The entries in the table are the transverse speed of sound, longitudinal speed of sound and bulk modulus of 13 crystals that contain indium, computed with PET-OMAD-S in UPET 0.3.1.

```
crystal        structure  transverse speed of sound (km/s)  longitudinal speed of sound (km/s)  bulk modulus (GPa)
In4BSb4As            R3m                             1.903                                3.65                48.8
In7Au4Sb            Amm2                             1.089                                2.93                70.3
Y2AlInN4            P2/m                             3.663                                6.81               180.1
Y2Sc6AlInN10          P1                             4.890                                8.19               182.3
AlIn5As3P3            Pm                             2.427                                4.51                61.2
ZrHf6InN8          Fm-3m                             3.369                                5.98               256.6
Y3In2Ag            P-3m1                             1.420                                3.42                60.7
LiIn2AgTe4           I-4                             1.609                                3.09                33.0
In8AsP7               Cm                             2.306                                4.32                56.2
ScAlInN3            C2/c                             4.540                                7.78               194.8
AlIn5Sb4As2           Pm                             2.010                                3.72                45.9
AlIn2Sb3            P3m1                             2.122                                3.83                45.9
InCu3         Cu3Au type                             2.054                                4.26               116.3
```

The longitudinal speed of sound and the bulk modulus go roughly hand in hand: a higher longitudinal speed of sound usually comes with a higher bulk modulus. AlIn2Sb3 and In7Au4Sb go against this trend. AlIn2Sb3 has the higher longitudinal speed of sound of the two (3.83 km/s against 2.93 km/s), yet its bulk modulus, 45.9 GPa, is lower than that of In7Au4Sb, 70.3 GPa. Among the entries, 4 crystals contain nitrogen. Their bulk modulus averages 203.5 GPa, while the others average 59.8 GPa.